Here, 8 films that contain chromium are listed with their net spin moment per atom and work function. Each value was computed with LDA in SIESTA 5.4.2. These calculations start from structures that had already been relaxed with PBE.

<table>
<tr><th>crystal</th><th>crystal structure</th><th>film</th><th>net moment per atom (μB)</th><th>work function (eV)</th></tr>
<tr><td>CrGeTe2(100)</td><td>Pnnm</td><td>10.2 Å</td><td>1.0</td><td>4.6</td></tr>
<tr><td>MnCrTe2(110)</td><td>P4/mmm</td><td>5.7 Å</td><td>2.2</td><td>4.5</td></tr>
<tr><td>NaCrSeS(11-20)</td><td>R3m</td><td>3.7 Å</td><td>0.8</td><td>4.1</td></tr>
<tr><td>Li2CrO3(010)</td><td>Cc</td><td>12.7 Å</td><td>0.3</td><td>5.0</td></tr>
<tr><td>Ti2CrN3(110)</td><td>I4/mmm</td><td>8.4 Å</td><td>0.4</td><td>3.6</td></tr>
<tr><td>NaCrSe2(11-20)</td><td>R-3m</td><td>7.6 Å</td><td>0.8</td><td>4.3</td></tr>
<tr><td>CrSi(11-20)</td><td>P6_3/mmc</td><td>8.3 Å</td><td>1.0</td><td>4.9</td></tr>
<tr><td>CrAgTe2(11-20)</td><td>R3m</td><td>4.1 Å</td><td>0.8</td><td>5.0</td></tr>
</table>

There is no obvious pattern linking the net spin moment per atom to the work function in these data.